This table brings together 11 crystals of three elements and reports their minimum direct gap, density and mean nearest-neighbour distance, which we compute with GFN1-xTB in tblite 0.8.0. The mean atomic mass in the table follows from the formula and not from the calculations.

| crystal | structure | mean atomic mass (u) | minimum direct gap (eV) | density (g/cm³) | mean nearest-neighbour distance (Å) |
|---|---|---|---|---|---|
| ZrMoS5 | I4mm | 50 | 0.2 | 2.42 | 2.286 |
| W3MoSe12 | P4 | 100 | 0.4 | 6.31 | 2.368 |
| ScB7P8 | P-6m2 | 23 | 0.4 | 2.47 | 1.911 |
| ScB3N4 | Pm | 17 | 0.5 | 3.58 | 1.542 |
| B7P3N4 | R3m | 16 | 1.0 | 3.16 | 1.670 |
| WMo3Se8 | Pmm2 | 92 | 1.2 | 7.74 | 2.559 |
| GaB4P5 | Cm | 27 | 1.2 | 3.21 | 2.034 |
| W2MoS6 | Cm | 73 | 1.8 | 7.09 | 2.419 |
| Ag5Br4F | I4/mmm | 88 | 1.8 | 5.93 | 2.627 |
| W2SeS3 | P2_1/m | 90 | 1.9 | 8.58 | 2.431 |
| W2SeS3 | Cm | 90 | 2.0 | 8.67 | 2.431 |

The table shows a tendency for the minimum direct gap to increase along with the density. Compare W3MoSe12 with GaB4P5: the density of W3MoSe12, 6.31 g/cm³, exceeds that of GaB4P5, 3.21 g/cm³, yet the minimum direct gap of W3MoSe12, 0.4 eV, is smaller than the 1.2 eV of GaB4P5.

Averaged over the 5 crystals that contain tungsten, the minimum direct gap comes to 1.5 eV, compared with 0.8 eV for the rest. At the top of the range in minimum direct gap stands W2SeS3 (Cm) with 2.0 eV. At the bottom stands ZrMoS5 with 0.2 eV.